The table below lists the minimum direct gap and energy above the bulk of 11 sheets that contain sulfur, all calculated with r2SCAN+D3(BJ) in VASP.

```
crystal,form,minimum direct gap (eV),energy above the bulk (J/m²)
NbGaSe2S2,single layer,0.3,0.34
ZrHfSe2S2,2 layers,1.0,0.35
WMo3Se4S4,2 layers,1.1,0.50
Sn2SeS3,4 layers,1.2,0.30
Sn4Se5S3,2 layers,1.2,0.31
NbReMoS6,2 layers,1.3,0.46
Zr3Se2S4,2 layers,1.6,0.34
W2Mo2Se3S5,single layer,1.8,0.44
W3MoS8,2 layers,1.8,0.47
WS2,4 layers,1.9,0.49
PtSnS4,single layer,2.0,0.32
```

Of all entries, PtSnS4 shows the largest minimum direct gap (2.0 eV). At the other end stands NbGaSe2S2, with 0.3 eV. The minimum direct gap and the energy above the bulk appear to be unrelated for the crystals considered here. Splitting the table by whether the crystals contain selenium gives mean minimum direct gaps of 1.2 eV for those 7 and 1.8 eV for the rest.